### Density and lattice parameter c across a set of crystals of space group Cmc2_1 that contain oxygen

In SevenNet, with SevenNet-l3i5+D3(BJ), the density and lattice parameter c were calculated for 12 crystals of space group Cmc2_1 that contain oxygen, and the table reports the results. From the formula alone follows the mean atomic mass, which is therefore not a calculated quantity.

```json
[
  {"crystal": "TaBiO4", "density (g/cm³)": 9.0, "c (Å)": 5.571, "mean atomic mass (u)": 75.7},
  {"crystal": "LaTaO4", "density (g/cm³)": 7.7, "c (Å)": 5.637, "mean atomic mass (u)": 64.0},
  {"crystal": "GaInO3", "density (g/cm³)": 6.0, "c (Å)": 5.190, "mean atomic mass (u)": 46.5},
  {"crystal": "La2Ti2O7", "density (g/cm³)": 5.8, "c (Å)": 5.575, "mean atomic mass (u)": 44.1},
  {"crystal": "Sc2HfGeO7", "density (g/cm³)": 5.8, "c (Å)": 5.194, "mean atomic mass (u)": 41.2},
  {"crystal": "MgZn2O3", "density (g/cm³)": 4.7, "c (Å)": 5.222, "mean atomic mass (u)": 33.8},
  {"crystal": "Sc2ZrGeO7", "density (g/cm³)": 4.6, "c (Å)": 5.212, "mean atomic mass (u)": 33.3},
  {"crystal": "Sc2TiGeO7", "density (g/cm³)": 4.5, "c (Å)": 5.309, "mean atomic mass (u)": 29.3},
  {"crystal": "AlGaO3", "density (g/cm³)": 4.8, "c (Å)": 4.789, "mean atomic mass (u)": 28.9},
  {"crystal": "Ti2N2O", "density (g/cm³)": 2.9, "c (Å)": 5.367, "mean atomic mass (u)": 27.9},
  {"crystal": "Si2N2O", "density (g/cm³)": 2.8, "c (Å)": 4.864, "mean atomic mass (u)": 20.0},
  {"crystal": "H2O", "density (g/cm³)": 1.0, "c (Å)": 7.077, "mean atomic mass (u)": 6.0}
]
```

At 7.077 Å, the lattice parameter c of H2O is the largest in the set. That of AlGaO3, 4.789 Å, is the smallest. No clear link between the mean atomic mass and the lattice parameter c appears among these crystals. Down one group of the periodic table, the series Sc2TiGeO7 5.309 Å, Sc2ZrGeO7 5.212 Å, Sc2HfGeO7 5.194 Å shows a lattice parameter c that decreases at each step.